The following table holds calculated maximum atomic spin moment and degree of spin polarisation near the Fermi level for 12 crystals of space group P4mm. FLEUR MaX-R8.1 was used with PBEsol for all of them.

| crystal | max. spin moment of an atom (μB) | degree of spin polarisation (%) |
|---|---|---|
| Fe6CoNi2Pt | 2.76 | 42.8 |
| HfFeCoNi | 2.57 | 64.4 |
| Ni3PdPt4 | 0.74 | 36.4 |
| ZnCrFeHg | 2.98 | 54.1 |
| MnFeCo3Pt3 | 2.90 | 5.0 |
| Mn2Ni3Ir3 | 2.72 | 18.7 |
| Ni3Pd2Pt3 | 0.81 | 47.0 |
| MnFeNiPt | 3.35 | 35.4 |
| FeNiHgPb | 2.66 | 58.8 |
| Fe6CoNi2Pd | 2.78 | 43.5 |
| CdFeNiPb | 2.61 | 60.4 |
| Cr2Cu2AsP | 2.35 | 0.6 |

There is no clear link between the maximum atomic spin moment and the degree of spin polarisation near the Fermi level in this set. The highest degree of spin polarisation near the Fermi level in the table belongs to HfFeCoNi, at 64.4 %. The lowest belongs to Cr2Cu2AsP, at 0.6 %.

Keep in mind that some of these crystals exist only on paper. The calculations do not show which of them can be made.